Calculated Drude plasma energy, longitudinal speed of sound and transverse speed of sound for crystals of two elements

Here we compare 7 crystals of two elements. We calculate their Drude plasma energy, longitudinal speed of sound and transverse speed of sound with PBE, using GPAW 26.7.0. We obtain the mean atomic mass from the formula alone, not from the calculations.

| crystal | structure | Drude plasma energy (eV) | longitudinal speed of sound (km/s) | mean atomic mass (u) | transverse speed of sound (km/s) |
|---|---|---|---|---|---|
| NiSi2 | fluorite | 5.653 | 6.6 | 38 | 3.17 |
| Ni3Ge | Cu3Au type | 1.732 | 5.9 | 62 | 3.11 |
| CrW3 | Fm-3m | 5.579 | 5.3 | 151 | 2.87 |
| ScCu | CsCl type | 5.090 | 5.2 | 54 | 2.80 |
| LaS | rock salt | 5.678 | 4.9 | 85 | 2.68 |
| ScGa3 | Cu3Au type | 6.927 | 4.5 | 64 | 2.48 |
| AgPt | P4/mmm | 6.649 | 3.7 | 151 | 1.66 |

The longitudinal speed of sound and the Drude plasma energy mostly move in opposite directions in this table. The tendency fails for NiSi2 against ScCu: the longitudinal speed of sound of NiSi2 is higher (6.6 km/s versus 5.2 km/s), and still its Drude plasma energy is higher (5.653 eV versus 5.090 eV). The Drude plasma energy ranges from 1.732 eV for Ni3Ge to 6.927 eV for ScGa3.